## Point defects in crystals that contain oxygen: change in volume per atom and distance to the site's neighbours

Here 9 point defects in crystals that contain oxygen appear with their change in volume per atom and distance to the site's neighbours, each computed with SevenNet-l3i5 using SevenNet.

```
crystal    crystal structure                      defect  change in volume (%)  mean distance to neighbours (Å)
Y2Si3N4O3            P-42_1m   B-doped, cell of 48 atoms                -1.554                           1.5983
CuO                 P4_2/mmc                     6.25% N                -0.339                           1.9134
Mg3Al2O6                 R3m                     5.56% N                 0.711                           2.0148
Li2ZrMoO6                 R3  Co-doped, cell of 40 atoms                 0.855                           2.0480
ZrHfO4                  Cmmm  Cu-doped, cell of 24 atoms                -2.226                           2.0556
Li2TaNbO6                 R3  Hf-doped, cell of 40 atoms                 0.880                           2.0827
ZrO2                  P2_1/c                      25% Ru                -2.203                           2.1772
In2O3                   R-3c  Zn-doped, cell of 30 atoms                -0.664                           2.2044
Mg2ZnCdO4                 Pm                    12.5% Bi                 3.486                           2.2921
```

The distance to the site's neighbours ranges from 1.5983 Å for B-doped Y2Si3N4O3 to 2.2921 Å for Mg2ZnCdO4 with 12.5% Bi. The table reveals no clear link between the change in volume per atom and the distance to the site's neighbours.